The table lists the surface energy and mean nearest-neighbour distance of 17 films with (11-20) faces, calculated with PET-MAD-S 1.6 in UPET 0.3.1.

```
crystal           crystal structure   film  surface energy (J/m²)  mean nearest-neighbour distance (Å)
TaNbN(11-20)                   P3m1  6.2 Å                    2.8                                2.087
WSiC2(11-20)                 P6_3mc  4.6 Å                    2.2                                1.860
NbMoN2(11-20)                 P-6m2  4.4 Å                    1.9                                2.017
AlBSbAs(11-20)                 P3m1  3.8 Å                    0.2                                2.140
In2AsP(11-20)                  P3m1  6.3 Å                    0.6                                2.554
ScAl2P3(11-20)                P-6m2  7.3 Å                    0.9                                2.411
AlAs(11-20)                wurtzite  4.0 Å                    0.7                                2.393
MoGeO2(11-20)                  R-3m  8.4 Å                    1.1                                2.048
In3SbP2(11-20)                 P3m1  4.3 Å                    0.5                                2.547
Ca2ClF3(11-20)                  R3m  5.9 Å                    0.7                                2.284
In2SbP(11-20)                  P3m1  4.4 Å                    0.4                                2.569
ZnGeAsP(11-20)                  R3m  5.9 Å                    0.8                                2.313
AlBPN(11-20)                    R3m  7.9 Å                    1.6                                1.713
InPb(11-20)                    R-3m  3.5 Å                    0.4                                3.084
Al2InPN2(11-20)                P3m1  5.2 Å                    1.1                                1.961
Zn5Te3Se2(11-20)                R3m  6.4 Å                    0.4                                2.501
PtSb(11-20)               NiAs type  8.5 Å                    0.8                                2.671
```

The mean nearest-neighbour distance ranges from 1.713 Å for AlBPN(11-20) to 3.084 Å for InPb(11-20). The surface energy and the mean nearest-neighbour distance broadly move in opposite directions: where the surface energy is higher, the mean nearest-neighbour distance is mostly smaller. PtSb(11-20) and AlBSbAs(11-20) go against this tendency. The surface energy of PtSb(11-20) is higher (0.8 J/m² against 0.2 J/m²), while its mean nearest-neighbour distance is larger: 2.671 Å against 2.140 Å.